The following table collects the calculated surface energy and minimum direct gap of 13 films with (11-20) faces. The calculations were carried out in SIESTA 5.4.2 at the PBE level.

```
crystal            crystal structure    film  surface energy (J/m²)  minimum direct gap (eV)
BN(11-20)                   wurtzite  12.8 Å                    2.5                      4.4
LaAlO3(11-20)                   R-3c   5.4 Å                    1.3                      3.8
LiNbO3(11-20)                    R3c  10.4 Å                    1.0                      3.1
Zn2SeS(11-20)                    R3m   4.0 Å                    0.3                      2.9
Al2InP3(11-20)                  P3m1   4.0 Å                    0.6                      2.3
TiZnO3(11-20)                    R3c  10.3 Å                    1.2                      2.2
Al3Ga2AsP4(11-20)                R3m   7.9 Å                    0.8                      1.5
ScAlN2(11-20)                   R-3m   9.2 Å                    2.7                      1.4
Ga2SbAs(11-20)                  P3m1   8.4 Å                    0.4                      1.2
Ga3AsPN(11-20)                  P3m1   7.5 Å                    0.3                      1.0
Ge3C(11-20)                      R3m   3.7 Å                    0.4                      0.7
GaCuSeS(11-20)                  P3m1   7.9 Å                    0.1                      0.6
GaAuTe2(11-20)                   R3m   6.8 Å                    0.2                      0.3
```

Crystals with a larger minimum direct gap tend to have a higher surface energy as well. The tendency does not hold for LiNbO3(11-20) and ScAlN2(11-20). With a minimum direct gap of 3.1 eV, LiNbO3(11-20) exceeds ScAlN2(11-20) (1.4 eV), but the surface energy of LiNbO3(11-20), 1.0 J/m², is lower than that of ScAlN2(11-20), 2.7 J/m².